The values in the table come from r2SCAN calculations in GPAW and give the maximum atomic spin moment and maximum gap near the Fermi level of 6 cadmium vacancies.

| crystal | crystal structure | defect | max. spin moment of an atom (μB) | max. gap near the Fermi level (eV) |
|---|---|---|---|---|
| RbCdF3 | cubic perovskite | Cd vacancy, cell of 39 atoms | 0.09 | 4.101 |
| ZnCd5O6 | P-3m1 | Cd vacancy (site 1 of 3), cell of 35 atoms | 0.15 | 0.293 |
| CdP2 | Pna2_1 | Cd vacancy, cell of 23 atoms | 0.16 | 1.454 |
| MgCdS2 | P3m1 | Cd vacancy, cell of 35 atoms | 0.24 | 2.356 |
| ZnCdO2 | P3m1 | Cd vacancy, cell of 35 atoms | 0.24 | 0.473 |
| MgCd2S3 | P3m1 | Cd vacancy (site 1 of 2), cell of 23 atoms | 0.33 | 1.837 |

The maximum gap near the Fermi level is largest for the Cd vacancy in RbCdF3, at 4.101 eV, and smallest for the Cd vacancy in ZnCd5O6, at 0.293 eV. Across the table, the maximum gap near the Fermi level gives no clear indication of the maximum atomic spin moment.